# Crystals that contain rubidium: elastic constant C11, Young's modulus and longitudinal speed of sound

We look at 10 crystals that contain rubidium. Their elastic constant C11, Young's modulus and longitudinal speed of sound were calculated with PET-OMAD-S. The code was UPET 0.3.1.

```json
[
  {"crystal": "RbSnI3 (cubic perovskite)", "C11 (GPa)": 41.50, "Young's modulus (GPa)": 16.79, "longitudinal speed of sound (km/s)": 2.3},
  {"crystal": "RbPbI3 (cubic perovskite)", "C11 (GPa)": 42.79, "Young's modulus (GPa)": 17.25, "longitudinal speed of sound (km/s)": 2.3},
  {"crystal": "RbBr (CsCl type)", "C11 (GPa)": 36.06, "Young's modulus (GPa)": 24.08, "longitudinal speed of sound (km/s)": 2.7},
  {"crystal": "RbLiH2 (P4/mmm)", "C11 (GPa)": 31.06, "Young's modulus (GPa)": 29.32, "longitudinal speed of sound (km/s)": 4.0},
  {"crystal": "RbGeI3 (cubic perovskite)", "C11 (GPa)": 49.67, "Young's modulus (GPa)": 30.03, "longitudinal speed of sound (km/s)": 2.8},
  {"crystal": "RbLiS (P4/nmm)", "C11 (GPa)": 57.21, "Young's modulus (GPa)": 43.01, "longitudinal speed of sound (km/s)": 4.1},
  {"crystal": "RbIO3 (R3m)", "C11 (GPa)": 54.76, "Young's modulus (GPa)": 43.20, "longitudinal speed of sound (km/s)": 3.2},
  {"crystal": "Rb2NaInF6 (Fm-3m)", "C11 (GPa)": 76.04, "Young's modulus (GPa)": 55.71, "longitudinal speed of sound (km/s)": 4.0},
  {"crystal": "RbTlO2 (R-3m)", "C11 (GPa)": 122.71, "Young's modulus (GPa)": 77.68, "longitudinal speed of sound (km/s)": 3.8},
  {"crystal": "RbW2O6 (Fm-3m)", "C11 (GPa)": 514.92, "Young's modulus (GPa)": 334.72, "longitudinal speed of sound (km/s)": 7.2}
]
```

The Young's modulus ranges from 16.79 GPa for RbSnI3 to 334.72 GPa for RbW2O6. There is a tendency here. A higher elastic constant C11 mostly means a higher Young's modulus.

Compare RbSnI3 with RbLiH2. RbSnI3 has the higher elastic constant C11: 41.50 GPa against 31.06 GPa. Its Young's modulus is lower, though: 16.79 GPa against 29.32 GPa. Consider RbGeI3 30.03 GPa, RbSnI3 16.79 GPa, RbPbI3 17.25 GPa. Here the Young's modulus changes direction along the group. 3 crystals here contain oxygen. Their mean Young's modulus is 151.87 GPa. For the others, it is 30.88 GPa.